The minimum direct gaps of crystals of space group Pmm2

The following table holds results for 7 crystals of space group Pmm2, namely their minimum direct gaps. These were computed with PBE in GPAW. The calculations start from structures that were relaxed earlier with PBE+D3(BJ). The mean atomic mass in the table is not a result of the calculations. It follows directly from the chemical formula.

| crystal | minimum direct gap (eV) | mean atomic mass (u) |
|---|---|---|
| ScBiO3 | 1.1 | 60.39 |
| YBiO3 | 1.7 | 69.18 |
| W3MoS8 | 1.4 | 75.33 |
| WMo3S8 | 1.4 | 60.68 |
| ZrTiN2Cl2 | 0.9 | 39.67 |
| Zr2SiGeO8 | 1.6 | 34.26 |
| ZrTiI2N2 | 0.4 | 70.15 |

At 1.7 eV, the minimum direct gap of YBiO3 is the largest in this set, while ZrTiI2N2 has the smallest minimum direct gap, 0.4 eV. There is no clear connection here between the minimum direct gap and the mean atomic mass. The 3 crystals that contain oxygen have a mean minimum direct gap of 1.5 eV, against 1.0 eV for the rest.